What follows is a table of 19 crystals of space group I4/mmm that contain silicon, each given with its c-axis phonon-limited resistivity at 300 K, c-axis Drude plasma energy, lattice parameter a and electron mean free path at 300 K. None of these figures was measured: they come from calculations with PBEsol, carried out in the unnamed code.

```
crystal   c-axis phonon-limited resistivity at 300 K (μΩ cm)  c-axis Drude plasma energy (eV)   a (Å)  electron mean free path at 300 K (nm)
CaPd2Si2                                               15.53                            5.426  4.1661                                   6.69
YRu2Si2                                                10.82                            5.590  4.1368                                   8.68
YOs2Si2                                                12.54                            5.738  4.1230                                   7.54
LuRu2Si2                                               12.42                            5.464  4.1122                                   7.90
LaIr2Si2                                               13.15                            5.120  4.1004                                   8.87
LaRh2Si2                                               18.41                            4.939  4.0919                                   6.60
YIr2Si2                                                11.12                            5.459  4.0374                                  10.28
YRh2Si2                                                11.10                            5.286  4.0130                                  10.24
CaCu2Si2                                                6.70                            6.598  4.0070                                  14.87
CaNi2Si2                                               11.69                            5.429  3.9421                                   8.19
ZrNi2Si2                                                8.60                            6.344  3.7299                                   8.67
ZrCu2Si2                                               25.47                            2.988  3.7192                                  13.15
HfNi2Si2                                                8.45                            6.556  3.7111                                   8.78
HfCo2Si2                                                7.60                            5.699  3.6889                                  10.43
Ni2Si                                                   3.68                            8.298  3.6242                                  20.20
TaSi2                                                  11.65                            4.915  3.2556                                  13.71
NbSi2                                                  13.71                            4.683  3.2550                                  11.63
WSi2                                                    8.31                            3.060  3.2024                                  46.39
VSi2                                                   12.44                            4.293  3.1110                                  11.35
```

Crystals with a larger lattice parameter a tend, on the whole, to have a shorter electron mean free path at 300 K. One departure from the rule concerns CaCu2Si2 and HfCo2Si2. Although CaCu2Si2 has the larger lattice parameter a (4.0070 Å, compared with 3.6889 Å), its electron mean free path at 300 K of 14.87 nm is longer than the 10.43 nm of HfCo2Si2. Among these crystals, WSi2 has the longest electron mean free path at 300 K, at 46.39 nm, and LaRh2Si2 the shortest, at 6.60 nm.